Table of gap between filled and empty levels, distance to the site's neighbours and substitution energy: tellurium-doped crystals that contain selenium

The table below lists the gap between filled and empty levels, distance to the site's neighbours and substitution energy of 10 tellurium-doped crystals that contain selenium, all calculated with r2SCAN+D3(BJ) in the unnamed plane-wave code.

| crystal | crystal structure | defect | gap between filled and empty levels (eV) | mean distance to neighbours (Å) | substitution energy (eV) |
|---|---|---|---|---|---|
| Bi4Se3 | R-3m | Te-doped, cell of 28 atoms | 0.000 | 3.0512 | 0.27 |
| HfSn2SeS5 | P3m1 | Te-doped, cell of 36 atoms | 0.480 | 2.8390 | 0.84 |
| Bi2Se3 | R-3m | Te-doped, cell of 35 atoms | 0.680 | 3.1690 | 0.57 |
| WSeS | P-6m2 | Te-doped, cell of 48 atoms | 0.782 | 2.6907 | 1.04 |
| SnSeS | P2/m | Te-doped, cell of 24 atoms | 0.862 | 2.8662 | 0.62 |
| InSe | P6_3/mmc | Te-doped, cell of 32 atoms | 0.895 | 2.8011 | 0.53 |
| W2Se3S | P3m1 | Te-doped, cell of 24 atoms | 0.958 | 2.7027 | 0.95 |
| Al3Ga5Se4S4 | P3m1 | Te-doped, cell of 48 atoms | 1.152 | 2.6294 | 1.36 |
| Zn5HgSeS5 | P3m1 | Te-doped, cell of 48 atoms | 1.453 | 2.5518 | 1.34 |
| MgSe | rock salt | Te-doped, cell of 54 atoms | 2.349 | 2.8299 | 1.28 |

Where the distance to the site's neighbours is larger, the substitution energy is mostly lower, though not in every case. Te-doped HfSn2SeS5 goes against this: its distance to the site's neighbours is larger than that of Te-doped InSe (2.8390 Å against 2.8011 Å), yet its substitution energy is higher (0.84 eV against 0.53 eV). Likewise for Te-doped MgSe and Te-doped W2Se3S, where Te-doped MgSe has the larger distance to the site's neighbours of the two at 2.8299 Å (against 2.7027 Å for Te-doped W2Se3S) but a substitution energy of 1.28 eV, which is higher than the 0.95 eV found for Te-doped W2Se3S. The energies listed are for neutral defects, referenced to the pure elements for the atoms added or removed.